Defect formation energy, maximum gap near the Fermi level and maximum shift of a host atom computed for point defects in crystals that contain germanium

This section treats 7 point defects in crystals that contain germanium. The table gives their defect formation energy, maximum gap near the Fermi level and maximum shift of a host atom, each computed with PBEsol in VASP 6.6.1.

```
crystal     crystal structure                                                                defect  defect formation energy (eV)  max. gap near the Fermi level (eV)  max. shift of a host atom (Å)
MgGeN2                   P3m1  Ge vacancy, +2% biaxial strain in the (0001) plane, cell of 35 atoms                           6.5                                0.37                            0.5
Hf2SiGeO8               I-4m2                            O vacancy (next to 1 Si), cell of 35 atoms                           5.8                                2.59                            0.2
HfSi3Ge2N8                 C2                                          Ge vacancy, cell of 27 atoms                           5.2                                0.94                            1.2
HfSi2GeO8                Pmm2                             O vacancy (site 4 of 8), cell of 23 atoms                           4.9                                2.07                            0.5
Si3Ge3N8                   Cc                     Ge-on-Si antisite (site 1 of 3), cell of 28 atoms                           2.3                                3.29                            0.1
SiGeO4                   P2_1                                      O interstitial, cell of 25 atoms                           1.7                                3.41                            0.7
GeO2                   P3_121                                           O vacancy, cell of 26 atoms                           0.7                                3.16                            0.4
```

As a rule, though not without exception, the crystals with the larger maximum gap near the Fermi level show the lower defect formation energy. Compare the O vacancy in Hf2SiGeO8 with the Ge vacancy in HfSi3Ge2N8. The maximum gap near the Fermi level of the O vacancy in Hf2SiGeO8 is larger (2.59 eV against 0.94 eV), while its defect formation energy is higher (5.8 eV against 5.2 eV).

Each defect is neutral, and its energy counts atoms as exchanged with the pure elements.